Computed minimum direct gaps for a set of crystals of space group Imm2

Calculations with PBE in GPAW gave the minimum direct gaps of 11 crystals of space group Imm2, which the table reports. The structures used here come from a prior relaxation with PBEsol. Unlike the other columns, the mean atomic mass comes directly from the formula.

| crystal | minimum direct gap (eV) | mean atomic mass (u) |
|---|---|---|
| BaSi6N8 | 3.67 | 27.86 |
| Mg2Cd2SiGeO8 | 1.82 | 35.87 |
| YScGaN3 | 1.65 | 40.93 |
| YScInN3 | 1.50 | 48.45 |
| Al5As2P3 | 1.31 | 37.77 |
| MgCd2Te3 | 1.30 | 105.32 |
| YScAlN3 | 1.13 | 33.81 |
| Al2GaSb3 | 0.96 | 81.49 |
| Ga2InAsP2 | 0.79 | 65.19 |
| Zn2HgSeS2 | 0.68 | 79.07 |
| Cd4HgTe5 | 0.43 | 128.82 |

The minimum direct gap ranges from 0.43 eV for Cd4HgTe5 to 3.67 eV for BaSi6N8. The mean atomic mass and the minimum direct gap tend to move in opposite directions: where the mean atomic mass is higher, the minimum direct gap is mostly smaller. The tendency does not hold for YScGaN3 compared with YScAlN3. Although the mean atomic mass of YScGaN3 is higher, at 40.93 u against 33.81 u, its minimum direct gap of 1.65 eV is larger than the 1.13 eV of YScAlN3. In YScAlN3 1.13 eV, YScGaN3 1.65 eV, YScInN3 1.50 eV, only one element changes, down its group, and the minimum direct gap changes direction along the way. The 4 crystals that contain nitrogen have a mean minimum direct gap of 1.99 eV, the others a mean of 1.04 eV.